For 8 films that contain lithium we have calculated the band gap, electron affinity and ionisation energy with MS2, using GPAW, and the results are collected in the following table. The geometries entering these calculations come from a prior relaxation with PBEsol.

| crystal | crystal structure | film | band gap (eV) | electron affinity (eV) | ionisation energy (eV) |
|---|---|---|---|---|---|
| LiAgCl2(110) | P4/mmm | 13.3 Å | 1.6 | 3.256 | 4.85 |
| KNaLi2Te2(110) | Pmma | 9.3 Å | 2.5 | 1.880 | 4.41 |
| Li2IBr(11-20) | – | 8 Å, I at the surface | 5.3 | 1.734 | 7.04 |
| LiBr(11-20) | – | 8 Å, Br at the surface | 5.8 | 1.667 | 7.49 |
| Li2BrCl(11-20) | P3m1 | 16.0 Å | 6.0 | 1.477 | 7.46 |
| Li2BrF(11-20) | – | 8 Å, F at the surface | 5.5 | 1.140 | 6.60 |
| CsLi2Cl3(110) | Cmcm | 14.6 Å | 6.1 | 1.089 | 7.19 |
| NaLi2H3(10-10) | P-3m1 | 13.1 Å | 3.3 | 1.081 | 4.39 |

- We can see a general tendency here: where the ionisation energy is higher, the band gap is mostly larger as well.
- LiAgCl2(110) is one case that doesn't fit. Its ionisation energy of 4.85 eV is higher than the 4.39 eV of NaLi2H3(10-10). Its band gap of 1.6 eV is smaller than the 3.3 eV of NaLi2H3(10-10).
- We see the same kind of departure in LiBr(11-20) and CsLi2Cl3(110). Of the two, LiBr(11-20) has the higher ionisation energy, with 7.49 eV against 7.19 eV for CsLi2Cl3(110), and yet the band gap of LiBr(11-20), 5.8 eV, is smaller than that of CsLi2Cl3(110), 6.1 eV.
- Of the crystals in the table, CsLi2Cl3(110) has the largest band gap, 6.1 eV, and LiAgCl2(110) the smallest, 1.6 eV.